Band gap and maximum atomic spin moment of crystals that contain oxygen

The band gap and maximum atomic spin moment shown for these 8 crystals that contain oxygen are calculated values, obtained with PBEsol+U in SIESTA 5.4.2. The structures themselves come from an earlier relaxation with PBEsol.

```
crystal	structure	band gap (eV)	max. spin moment of an atom (μB)
Cr2O3	R-3c	2.602	2.66
ScFeBi2O6	R3	2.032	4.18
BaSrMnWO6	F-43m	1.036	4.48
Li2Mn3CoO8	R3m	0.489	3.03
Cu2SeSO8	Amm2	0.299	0.74
Cr2FeCoO6	R3	0.000	4.15
ScCrFeCoO6	R3	0.000	4.21
CrSnO4	Cmmm	0.000	2.34
```

Of all the crystals listed, BaSrMnWO6 has the largest maximum atomic spin moment (4.48 μB) and Cu2SeSO8 the smallest maximum atomic spin moment (0.74 μB). Knowing the band gap of a crystal here says little about its maximum atomic spin moment. A mean maximum atomic spin moment of 4.18 μB for the 3 crystals that contain iron stands against 2.65 μB for all the others.